For 13 crystals that contain antimony, the longitudinal speed of sound, elastic constant C44, bulk modulus and density given here were obtained from calculations with MACE-MPA-0, performed in MACE.

```
crystal                longitudinal speed of sound (km/s)  C44 (GPa)  bulk modulus (GPa)  density (g/cm³)
ScPdSb (half-Heusler)                                 4.5       45.8                96.1             7.03
Ga4Sb3P (P-43m)                                       4.2       39.1                53.4             5.14
K2Ca2SbAs (P4mm)                                      3.9        8.9                24.6             2.76
CrPtSb2 (P-3m1)                                       3.7       37.1                86.9             9.79
GaInSb2 (P4/mmm)                                      3.3        8.7                48.2             6.71
In4Sb3P (P-43m)                                       3.6       25.8                44.2             5.29
GeSb2Te2Se2 (R-3m)                                    3.1       10.4                44.1             6.32
MoSb (CsCl type)                                      5.3       70.3               170.1             9.99
YSbO4 (I4_1/amd)                                      6.0       45.6               117.0             5.01
Al5BSb6 (P3m1)                                        4.6       22.4                57.5             4.33
Ba2TaSbO6 (P4/mmm)                                    5.1       41.7               110.8             7.15
Ni4Bi3Sb (P-6m2)                                      3.8       58.3                91.7            10.51
CaZrSb2 (R-3m)                                        4.1       43.2                50.8             5.50
```

In general, the longitudinal speed of sound tends to be higher where the bulk modulus is higher. One deviation concerns CrPtSb2 and CaZrSb2. The bulk modulus is higher for CrPtSb2, at 86.9 GPa against 50.8 GPa, but the longitudinal speed of sound of CrPtSb2, 3.7 km/s, is lower than that of CaZrSb2, 4.1 km/s. Another exception concerns GaInSb2, whose bulk modulus of 48.2 GPa is higher than the 24.6 GPa of K2Ca2SbAs, while its longitudinal speed of sound of 3.3 km/s is nonetheless lower than the 3.9 km/s of K2Ca2SbAs. Of all the entries, YSbO4 shows the highest longitudinal speed of sound (6.0 km/s), while GeSb2Te2Se2 shows the lowest longitudinal speed of sound (3.1 km/s).